## Crystals that contain nickel: net spin moment per atom and mean nearest-neighbour distance

For 18 crystals that contain nickel, the table gives the net spin moment per atom and mean nearest-neighbour distance as calculated with optB88-vdW in VASP 6.6.1.

```
crystal    structure  net moment per atom (μB)  mean nearest-neighbour distance (Å)
Mn3AlNi4       Im-3m                     1.606                               2.5120
LaNi2Pt3        Cmmm                     0.098                               2.6683
SrNiO2        P4/mmm                     0.125                               2.0943
ZnNi3     Cu3Au type                     0.315                               2.5269
LaNi5         P6/mmm                     0.210                               2.5244
NiCu2Pt          R3m                     0.089                               2.5475
Al2CoNi      Heusler                     0.150                               2.4857
MnNi6Pt       P4/mmm                     0.844                               2.5186
FeNi3     Cu3Au type                     1.162                               2.4985
CoNiO3           R-3                     0.203                               1.8947
FeCo4Ni         P3m1                     1.565                               2.4596
NiPdPt2         Pmmm                     0.364                               2.6918
LaNi4Pt         Cmmm                     0.163                               2.5434
Ni6PdPt       P4/mmm                     0.592                               2.5774
Fe2CoNi       P4/mmm                     1.810                               2.4918
FeNi         WC type                     1.550                               2.5047
Fe2NiPt         P2/m                     1.576                               2.5934
Ni2H            R-3m                     0.145                               1.8317
```

For the mean nearest-neighbour distance, the extremes are NiPdPt2 at 2.6918 Å and Ni2H at 1.8317 Å. No clear connection between mean nearest-neighbour distance and net spin moment per atom appears among the crystals listed. Mn3AlNi4 and MnNi6Pt have nearly the same mean nearest-neighbour distance (2.5120 Å and 2.5186 Å), but clearly different values of net spin moment per atom: 1.606 μB and 0.844 μB.